# Crystals with the spinel structure: minimum optical phonon frequency, maximum zone-centre phonon frequency without LO shift and lattice parameter a

This table lists the minimum optical phonon frequency, maximum zone-centre phonon frequency without LO shift and lattice parameter a of 9 crystals with the spinel structure. The values were calculated with rigid-ion Morse in LAMMPS. Unlike the other values, the mean atomic mass is not a result of the calculations. It is taken from the formula.

```
crystal  mean atomic mass (u)  min. optical phonon at Γ (cm⁻¹)  max. phonon at Γ, no LO shift (cm⁻¹)   a (Å)
Mn2SiO4                  28.9                           138.17                                 858.4  8.3932
Mg2SnO4                  33.0                           138.56                                 828.7  8.6602
Mg2ZrO4                  29.1                           143.68                                 906.8  8.8171
ZnCr2O4                  33.3                           161.24                                 846.1  8.3618
Sc2ZnO4                  31.3                           177.50                                 742.5  8.7212
Mg2GeO4                  26.5                           192.81                                 878.2  8.3424
Al2CoO4                  25.3                           192.91                                 934.6  8.0644
Al2NiO4                  25.2                           198.50                                 957.6  8.0644
Mg2SiO4                  20.1                           226.19                                 881.2  8.1534
```

In most cases, a higher minimum optical phonon frequency goes with a smaller lattice parameter a. One exception can be seen when Mg2ZrO4 is compared with Mn2SiO4. Mg2ZrO4 has the higher minimum optical phonon frequency, 143.68 cm⁻¹ against 138.17 cm⁻¹. But its lattice parameter a is larger, 8.8171 Å against 8.3932 Å. The series Mg2SiO4 8.1534 Å, Mg2GeO4 8.3424 Å, Mg2SnO4 8.6602 Å follows one group of the periodic table downward. The lattice parameter a becomes larger at every step.